The table lists the elastic constant C13 and phonon-limited resistivity at 300 K of 18 crystals that contain molybdenum, calculated with PBEsol in the unnamed code.

| crystal | structure | C13 (GPa) | resistivity from phonons at 300 K (μΩ cm) |
|---|---|---|---|
| TiMoC | I4_1md | 112.7 | 74 |
| TaMoN2 | P-6 | 197.5 | 64 |
| WMoN2 | P3m1 | 248.6 | 56 |
| Al2Ru3Mo3 | R32 | 193.4 | 54 |
| Nb2Mo3N5 | P-6m2 | 214.6 | 48 |
| Ti2Al5Mo | P4/mmm | 84.8 | 43 |
| Zr2Mo3N5 | P-6m2 | 172.7 | 43 |
| TiMoC | I-4m2 | 127.6 | 42 |
| TaMo3N4 | P-6m2 | 223.0 | 33 |
| Ta2Mo2CN | I-4m2 | 174.9 | 28 |
| AlWMo2 | P4_2/mmc | 127.1 | 20 |
| TaWMoAs3 | R3 | 166.8 | 20 |
| TiCo6Mo | P-6m2 | 148.8 | 13 |
| PtRhMo2 | P4mm | 219.0 | 13 |
| VMo2N3 | R32 | 201.8 | 12 |
| AlRh2Mo | P4/mmm | 187.6 | 9 |
| Ta2Mo3 | I4/mmm | 159.5 | 5 |
| TaMo2 | P-3m1 | 201.1 | 4 |

The extremes of elastic constant C13 are 248.6 GPa for WMoN2 and 84.8 GPa for Ti2Al5Mo. No clear relation between the elastic constant C13 and the phonon-limited resistivity at 300 K is apparent in these data. TaMoN2 and TaMo2 have nearly the same elastic constant C13 (197.5 GPa and 201.1 GPa) but clearly different phonon-limited resistivities at 300 K (64 μΩ cm and 4 μΩ cm). For the 4 crystals that contain titanium, the mean elastic constant C13 is 118.5 GPa, compared with 192.0 GPa for the others.